The table lists the density and mean nearest-neighbour distance of 14 crystals that contain copper, calculated with PET-MAD-S 1.6 in UPET. The mean atomic mass requires no calculation beyond the formula.

```
crystal              mean atomic mass (u)  density (g/cm³)  mean nearest-neighbour distance (Å)
Cu2Au (cubic Laves)                   108             13.4                                2.560
InCuAgPd (F-43m)                       98             10.2                                2.748
Cu2Sb (P4/nmm)                         83              8.5                                2.593
InCuW2O8 (C2/c)                        56              8.0                                1.885
CuSn2 (Cmmm)                          100              7.4                                2.726
ZrCu (Cm)                              77              7.4                                2.635
CuBiTe2 (R3m)                         132              6.6                                2.729
ZrCuN2 (P3m1)                          46              6.4                                1.997
CuRu2P2I2 (F-43m)                      83              6.3                                2.357
Cu2S (F-43m)                           53              6.1                                2.413
Cu2SnS3 (Cc)                           57              4.7                                2.314
Cs4CuRhC4 (P-3m1)                      75              4.4                                2.217
NaTiCuN2 (P-4m2)                       32              3.8                                2.124
CuCSN (P6_3mc)                         30              3.0                                1.469
```

The mean nearest-neighbour distance ranges from 1.469 Å for CuCSN to 2.748 Å for InCuAgPd. The mean atomic mass and the mean nearest-neighbour distance tend to rise together. An exception: Cs4CuRhC4, with a higher mean atomic mass than Cu2S (75 u against 53 u), has a mean nearest-neighbour distance of 2.217 Å, which is smaller than the 2.413 Å of Cu2S.